Here you find 14 films that contain bromine with their minimum direct gap, electron affinity and mean nearest-neighbour distance, each calculated with PBEsol in the unnamed plane-wave code.

```
crystal	crystal structure	film	minimum direct gap (eV)	electron affinity (eV)	mean nearest-neighbour distance (Å)
Cs3RbI2Br2(10-10)	R-3m	4.5 Å	0.73	2.5	3.3832
Rb2SiI5Br(100)	I4mm	3.9 Å	1.05	4.5	2.8172
AgBr(11-20)	wurtzite	8.7 Å	1.63	4.4	2.5871
AlAuAsBr(010)	Cc	18.2 Å	1.64	3.6	2.4339
Cs2PtBr4F2(110)	–	8 Å, F at the surface	1.67	4.2	2.4674
K2SeBr2O5(11-20)	–	12 Å, Se at the surface	2.35	3.6	1.9584
Li3Ag2Br5(001)	–	14 Å, Ag at the surface	2.87	3.9	2.7043
CdBiBrO2(010)	P2_1/m	4.2 Å	3.04	3.6	2.2046
K2SBr2O5(11-20)	–	12 Å, S at the surface	3.26	3.3	1.9455
KBrO3(11-20)	R3m	17.8 Å	3.81	2.6	1.8913
Ca2BrCl3(11-20)	P-6m2	11.8 Å	4.17	2.1	2.6396
RbBrO3(11-20)	R3m	9.2 Å	4.17	2.5	1.9243
CsCaBr3(10-10)	P6_3/mmc	13.4 Å	4.24	1.9	3.0198
Na2Li3Br5(001)	–	14 Å, Na at the surface	4.69	1.4	2.7000
```

In this table the minimum direct gap does not follow the mean nearest-neighbour distance in any clear way. The mean nearest-neighbour distance is 2.7043 Å for Li3Ag2Br5(001) and 2.7000 Å for Na2Li3Br5(001), almost equal. The minimum direct gap, however, is 2.87 eV for Li3Ag2Br5(001) and 4.69 eV for Na2Li3Br5(001). The mean nearest-neighbour distance is largest for Cs3RbI2Br2(10-10), at 3.3832 Å, and smallest for KBrO3(11-20), at 1.8913 Å.